Calculated mean nearest-neighbour distance and ionisation energy for sheets that contain oxygen

This table lists the mean nearest-neighbour distance and ionisation energy of 10 sheets that contain oxygen, as calculated with PBE+D3(BJ) in VASP.

\begin{tabular}{lrrr}
\hline
crystal & form & mean nearest-neighbour distance (Å) & ionisation energy (eV) \\
\hline
Tl2O & 2 layers & 2.5567 & 4.688 \\
SbBrO & single layer & 2.5474 & 6.712 \\
SnO2 & parallel, O over a deeper O & 2.1182 & 8.289 \\
WO2 & single layer & 2.0537 & 6.417 \\
NiO2 & 3 layers & 1.8805 & 7.987 \\
Ge2CO2 & 3 layers & 1.8464 & 7.524 \\
Hg2GeO4 & single layer & 1.8396 & 6.837 \\
As2O3 & 2 layers & 1.8195 & 6.018 \\
V2O5 & single layer & 1.7013 & 8.845 \\
Hg3B2O6 & 2 layers & 1.5601 & 6.587 \\
\hline
\end{tabular}

For this set of crystals, mean nearest-neighbour distance and ionisation energy vary without any clear connection. The highest ionisation energy in the table belongs to V2O5 (8.845 eV), the lowest to Tl2O (4.688 eV). Close in mean nearest-neighbour distance (2.5567 Å and 2.5474 Å), Tl2O and SbBrO are clearly apart in ionisation energy (4.688 eV and 6.712 eV).